# Calculated maximum atomic spin moment and maximum gap near the Fermi level of point defects in crystals that contain oxygen

This table holds maximum atomic spin moment and maximum gap near the Fermi level for 13 point defects in crystals that contain oxygen. The calculations used PBEsol+D3 as implemented in SIESTA 5.4.2. All crystal structures had been relaxed with PBEsol before these calculations.

\begin{tabular}{lrrrr}
\hline
crystal & crystal structure & defect & max. spin moment of an atom (μB) & max. gap near the Fermi level (eV) \\
\hline
SiCO4 & P2\_1 & Al-doped, cell of 24 atoms & 0.18 & 5.892 \\
MgZn4O5 & Cm & N-doped, cell of 30 atoms & 0.40 & 0.946 \\
Si2SnO6 & C2/c & Sn vacancy, cell of 35 atoms & 0.98 & 2.933 \\
LiBO2 & I-42d & H interstitial, cell of 33 atoms & 0.44 & 2.546 \\
Ba2SiO4 & Pnma & La-doped, cell of 28 atoms & 0.54 & 4.292 \\
MgZn3O4 & I-42m & Zn vacancy (site 2 of 2), cell of 31 atoms & 0.41 & 1.358 \\
Na2AlGaO4 & Pc & Ga vacancy, cell of 31 atoms & 0.69 & 2.924 \\
LaN3O6 & R3m & 16.7\% C & 0.58 & 1.012 \\
SrLaGaO4 & I4mm & Pb-doped, cell of 35 atoms & 0.23 & 1.719 \\
LiLa4AuO8 & Cmmm & Ba-doped, cell of 28 atoms & 0.06 & 1.584 \\
BeSO4 & I-4 & Be vacancy, cell of 29 atoms & 0.32 & 6.212 \\
LiNO3 & R-3c & N-on-Li antisite, cell of 40 atoms & 1.78 & 1.383 \\
Al2O3 & C2/m & Ge-doped, cell of 60 atoms & 0.34 & 2.929 \\
\hline
\end{tabular}

There is no clear trend between maximum atomic spin moment and maximum gap near the Fermi level among these crystals. The maximum gap near the Fermi level is largest for the Be vacancy in BeSO4, with 6.212 eV, and smallest for N-doped MgZn4O5, with 0.946 eV.